## Table of change in volume per atom and distance to the site's neighbours for point defects in crystals that contain nitrogen

The table lists the change in volume per atom and distance to the site's neighbours of 10 point defects in crystals that contain nitrogen, calculated with r2SCAN in VASP 6.6.1.

```
crystal     crystal structure                      defect  change in volume (%)  mean distance to neighbours (Å)
InN                 rock salt                      25% Si                  45.1                            2.697
Hf3N4                   I-43d   F-doped, cell of 28 atoms                   1.8                            2.551
Al3AsPN                  P3m1                    11.1% Ge                  -0.2                            2.378
MoN                  P6_3/mmc                    6.25% Lu                   1.6                            2.290
HfTa2Nb3N6               Amm2  Zr-doped, cell of 24 atoms                   1.0                            2.272
ZrHf5N6                  P2/m                     8.33% C                   0.7                            2.247
Zr3CN2                  P-6m2                    16.7% Mo                  -3.0                            2.215
AlMo3C2N2               P-3m1                       25% O                   2.1                            2.206
TaNb3N4                  Pmm2                     8.33% V                  -1.1                            2.180
Si5GeN8                  R-3m   S-doped, cell of 28 atoms                   5.3                            2.173
```

The change in volume per atom of InN with 25% Si, 45.1 %, is the largest in the table, and that of Zr3CN2 with 16.7% Mo, -3.0 %, is the smallest. Across these crystals, the change in volume per atom gives no clear indication of the distance to the site's neighbours.